## Results for crystals of space group Pm-3m that contain sulfur: mean nearest-neighbour distance and bulk modulus

The following table gives the mean nearest-neighbour distance and bulk modulus of 6 crystals of space group Pm-3m that contain sulfur, as calculated in CP2K 2026.2 with rev-vdW-DF2. The mean atomic mass in the table is not a result of the calculations. It follows directly from the formula.

```
crystal	mean nearest-neighbour distance (Å)	mean atomic mass (u)	bulk modulus (GPa)
S	2.588	32.06	85.2
La4Se3S	3.025	103.08	76.4
Pb4Te3S	3.244	155.46	42.0
Sc4Se3S	2.695	56.10	91.3
Pb4TeS3	3.109	131.57	47.7
Zr4Se3S	2.706	79.23	118.2
```

In most cases, a higher bulk modulus goes together with a smaller mean nearest-neighbour distance. One exception: Zr4Se3S has a higher bulk modulus than S (118.2 GPa against 85.2 GPa), while the mean nearest-neighbour distance of Zr4Se3S is larger (2.706 Å against 2.588 Å). The bulk modulus ranges from 42.0 GPa for Pb4Te3S to 118.2 GPa for Zr4Se3S. Splitting the table by whether the crystals contain selenium gives 3 crystals with a mean bulk modulus of 95.3 GPa, and a mean of 58.3 GPa for the rest.